I ran r2SCAN calculations in the unnamed code for 18 point defects in crystals that contain oxygen, and the table collects their gap between filled and empty levels and change in volume per atom.

| crystal | crystal structure | defect | gap between filled and empty levels (eV) | change in volume (%) |
|---|---|---|---|---|
| RbReO4 | I4_1/a | W-doped, cell of 48 atoms | 0.2 | 0.111 |
| SrCaO4 | C2 | Ba-doped, cell of 54 atoms | 3.6 | 1.108 |
| BaWO4 | I4_1/a | Ca-doped, cell of 24 atoms | 5.0 | -5.656 |
| Cu2O | Pn-3m | Rh-doped, cell of 24 atoms | 0.3 | 0.487 |
| LaAlO3 | R-3c | Sc-doped, cell of 40 atoms | 4.3 | -0.746 |
| TiO2 | I4_1/amd | Pt-doped, cell of 30 atoms | 2.0 | 0.846 |
| GdBi2ClO4 | P4/mmm | 25% Sn, −3% biaxial strain in the (001) plane | 0.1 | -1.101 |
| Y2O3 | Ia-3 | Au-doped, cell of 40 atoms | 1.2 | -0.457 |
| LiNbO3 | R3c | Gd-doped, cell of 40 atoms | 0.0 | 2.885 |
| CdSbO3 | R3 | Al-doped, cell of 40 atoms | 0.0 | -2.284 |
| SrSnO3 | Pnma | 25% In | 0.0 | 2.141 |
| SrTiO3 | cubic perovskite | P-doped, cell of 40 atoms | 0.0 | -2.396 |
| Zn2SiO4 | I-42d | B-doped, cell of 42 atoms | 0.0 | -2.825 |
| ZrO2 | P2_1/c | Ce-doped, cell of 24 atoms | 2.3 | 3.016 |
| MgZn2O3 | P3m1 | Li-doped, cell of 48 atoms | 0.0 | -0.727 |
| Al2O3 | Pbcn | Ce-doped, cell of 40 atoms | 1.1 | 5.595 |
| SnO2 | Pbcn | P-doped, cell of 24 atoms | 0.0 | 7.888 |
| Ba2NbGaO6 | P4/mmm | F-doped, cell of 40 atoms | 0.0 | 0.353 |

I looked for a link between gap between filled and empty levels and change in volume per atom here and did not find a clear one.